Crystals that contain sodium: computed minimum direct gaps

The table summarizes the minimum direct gaps computed for 14 crystals that contain sodium, using the revPBE method as implemented in GPAW 26.7.0. The geometries used here were obtained from an earlier relaxation with PBEsol. The mean atomic mass column is determined by the formula of each crystal, not by the calculations.

```
crystal             minimum direct gap (eV)  mean atomic mass (u)
Na3VO4 (I-42m)                         4.15                 22.99
Na6LiAgS4 (C2/m)                       2.83                 31.75
NaHfCu3Se4 (P-43m)                     1.67                 78.67
NaBr (rock salt)                       4.40                 51.45
Na3Sb (P6_3/mmc)                       0.59                 47.68
NaY3TeSeS3 (P-6)                       1.62                 65.83
Na2CO3 (C2/m)                          4.41                 17.66
Na6LiAuS4 (C2/m)                       3.00                 39.17
Na6LiCuS4 (C2/m)                       2.58                 28.06
Na2CdSnSe4 (C2/m)                      0.39                 74.12
NaCl (rock salt)                       5.49                 29.22
NaZnP (P4/nmm)                         1.02                 39.78
Na2SeO3 (P321)                         4.43                 28.82
NaAsF6 (R-3)                           5.57                 26.49
```

The minimum direct gaps range from 0.39 eV for Na2CdSnSe4 to 5.57 eV for NaAsF6. A broad inverse correlation between mean atomic mass and minimum direct gap is observed, with a higher mean atomic mass mostly going together with a smaller minimum direct gap. An exception is provided by NaBr and Na6LiCuS4: NaBr has the higher mean atomic mass (51.45 u against 28.06 u), yet its minimum direct gap is larger (4.40 eV against 2.58 eV). A similar exception is presented by NaCl and Na3VO4. For NaCl, a higher mean atomic mass was calculated (29.22 u, compared with 22.99 u for Na3VO4), but the minimum direct gap obtained for NaCl (5.49 eV) is larger than that of Na3VO4, which amounts to 4.15 eV.